Results for phosphorus-doped crystals that contain nitrogen: substitution energy, change in volume per atom and distance to the site's neighbours

Calculations with PET-OMat-S in UPET 0.3.1 were carried out for 6 phosphorus-doped crystals that contain nitrogen. The table gives the resulting substitution energy, change in volume per atom and distance to the site's neighbours.

| crystal | crystal structure | defect | substitution energy (eV) | change in volume (%) | mean distance to neighbours (Å) |
|---|---|---|---|---|---|
| ZrHfCN | R3m | P-doped, cell of 32 atoms | 2.854 | 3.2 | 2.461 |
| ZnGaNO | Pca2_1 | P-doped, cell of 32 atoms | 1.457 | 4.0 | 2.251 |
| GaInN2 | Cm | P-doped, cell of 36 atoms | 1.248 | 3.4 | 2.340 |
| Hf4C3N | Pm-3m | P-doped, cell of 32 atoms | 1.203 | 2.8 | 2.449 |
| NbMoCN | P6_3mc | P-doped, cell of 32 atoms | 0.787 | 2.5 | 2.349 |
| Al6C3N2 | R-3m | P-doped, cell of 44 atoms | 0.753 | 3.0 | 2.209 |

There is a general tendency for the substitution energy to be higher in crystals with a larger change in volume per atom. The tendency does not hold for P-doped ZnGaNO and P-doped ZrHfCN: with 4.0 % the change in volume per atom of P-doped ZnGaNO is larger than the 3.2 % of P-doped ZrHfCN, while the substitution energy of P-doped ZnGaNO, 1.457 eV, is lower than that of P-doped ZrHfCN, 2.854 eV. At the two ends of the range in change in volume per atom are P-doped NbMoCN, with 2.5 %, and P-doped ZnGaNO, with 4.0 %. Only neutral defects are considered, and the energies refer to exchange of atoms with the pure elements.